For 7 point defects in crystals that contain germanium we calculated the maximum atomic spin moment and maximum gap near the Fermi level with BLYP in SIESTA 5.4.2, and the table collects those values. One thing to keep in mind: the structures were relaxed beforehand with a different method, r2SCAN.

| crystal | crystal structure | defect | max. spin moment of an atom (μB) | max. gap near the Fermi level (eV) |
|---|---|---|---|---|
| Ge3N4 | P31c | Ge vacancy (site 1 of 2), cell of 27 atoms | 1.030 | 1.04 |
| Mg2TiGeO6 | R3 | Ti-on-Mg antisite (site 2 of 2), cell of 40 atoms | 0.819 | 2.92 |
| MgGeN2 | Pna2_1 | B-doped, cell of 32 atoms | 0.360 | 2.82 |
| ZnGeN2 | Pna2_1 | Au-doped, cell of 32 atoms | 0.335 | 1.13 |
| SiGeN2O | Cc | 16.7% Ga | 0.164 | 3.66 |
| ZrHfGe2O8 | I-4 | 12.5% Ga | 0.108 | 3.89 |
| La2MgGeO6 | R-3 | In-doped, cell of 40 atoms | 0.061 | 4.29 |

For maximum atomic spin moment, the two ends are the Ge vacancy in Ge3N4 at 1.030 μB and In-doped La2MgGeO6 at 0.061 μB. If you sort by maximum gap near the Fermi level, the maximum atomic spin moment mostly goes down, so a larger maximum gap near the Fermi level tends to come with a smaller maximum atomic spin moment. If you compare the Ti-on-Mg antisite in Mg2TiGeO6 with Au-doped ZnGeN2, it goes against the trend. The Ti-on-Mg antisite in Mg2TiGeO6 has the larger maximum gap near the Fermi level (2.92 eV against 1.13 eV), and still its maximum atomic spin moment (0.819 μB) is larger than that of Au-doped ZnGeN2 (0.335 μB).